For 17 crystals with the Heusler structure I computed the elastic constant C44 and shear modulus with PBE in CP2K. The table gives the results.

```
crystal	C44 (GPa)	shear modulus (GPa)
VAlFe2	138.72	139.6
NbAlRu2	115.72	121.3
Al2RhRu	117.99	119.4
NbWMo2	91.84	111.8
FeCo2Si	136.19	97.0
FeRu2Sn	101.90	84.9
Al2CoCu	110.51	63.5
AlNi2W	106.72	48.8
Al2CuRh	93.98	48.4
NbNiMo2	85.33	43.8
TiNbMo2	27.93	40.8
LiIn2Ir	65.48	36.7
LuYCu2	37.25	36.6
YInCu2	43.71	36.6
LiIn2Rh	58.60	33.6
AgAuPd2	85.54	26.7
LiIn2Pd	45.00	24.4
```

The elastic constant C44 ranges from 27.93 GPa for TiNbMo2 to 138.72 GPa for VAlFe2. Broadly, the elastic constant C44 rises with the shear modulus across the table, though not in every case. One exception is TiNbMo2: its shear modulus is higher than that of AgAuPd2 (40.8 GPa against 26.7 GPa), yet its elastic constant C44 is lower (27.93 GPa against 85.54 GPa). For the 3 crystals that contain iron, the elastic constant C44 averages 125.60 GPa, while the others average 77.54 GPa.